### Computed maximum atomic spin moments for a set of crystals of three elements

Calculations with HSEsol in the unnamed plane-wave code give the maximum atomic spin moments of the 7 crystals of three elements listed below. The crystal structures had been relaxed with PBE before these calculations. The mean atomic mass is not a calculated result. It follows directly from the formula.

| crystal | structure | max. spin moment of an atom (μB) | mean atomic mass (u) |
|---|---|---|---|
| TiMoN2 | P3m1 | 0.4 | 42.96 |
| TiVO4 | Pc | 0.8 | 27.13 |
| Mg4CuO5 | I4/m | 0.8 | 24.08 |
| TiTaO4 | I4_1md | 0.7 | 48.80 |
| Cr2AlO4 | I4_1/amd | 2.8 | 27.85 |
| VInO3 | R32 | 1.6 | 42.75 |
| Cs3CoF6 | Fm-3m | 3.2 | 57.17 |

Of all entries, Cs3CoF6 shows the largest maximum atomic spin moment and TiMoN2 the smallest maximum atomic spin moment. No clear connection between the mean atomic mass and the maximum atomic spin moment appears among these crystals. Averaged over the 3 crystals that contain titanium, the maximum atomic spin moment is 0.6 μB. For the remaining crystals it is 2.1 μB.